# Table of mean nearest-neighbour distance, maximum zone-centre phonon frequency without LO shift and lattice parameter c for crystals of space group P3m1 that contain oxygen

The table covers 13 crystals of space group P3m1 that contain oxygen. Each row gives the mean nearest-neighbour distance, maximum zone-centre phonon frequency without LO shift and lattice parameter c as calculated with rev-vdW-DF2 in VASP.

```
crystal  mean nearest-neighbour distance (Å)  max. phonon at Γ, no LO shift (cm⁻¹)  c (Å)
ZrSO                                  2.2736                                 411.6   4.94
AlBCO                                 1.7107                                 990.2   5.63
SnSO                                  2.3103                                 379.5   5.19
IrSO                                  2.1958                                 403.4   4.50
B2CO                                  1.5709                                1340.0   5.03
SrSnCO                                2.2087                                 501.9   6.19
PtSO                                  2.2217                                 433.3   4.33
TiPbCO                                2.0542                                 574.4   6.45
PtTeO                                 2.4267                                 293.4   4.27
TiSO                                  2.1320                                 476.6   5.25
GePbCO                                2.0638                                 661.4   6.76
BaSnCO                                2.2441                                 474.1   6.61
SnPbCO                                2.2213                                 560.7   6.62
```

The maximum zone-centre phonon frequency without LO shift and the mean nearest-neighbour distance tend to move in opposite directions in this table. BaSnCO has a higher maximum zone-centre phonon frequency without LO shift than IrSO (474.1 cm⁻¹ vs. 403.4 cm⁻¹), yet the mean nearest-neighbour distance of BaSnCO is larger: 2.2441 Å vs. 2.1958 Å. The 7 crystals that contain carbon have a mean maximum zone-centre phonon frequency without LO shift of 729.0 cm⁻¹, against 399.6 cm⁻¹ for the rest.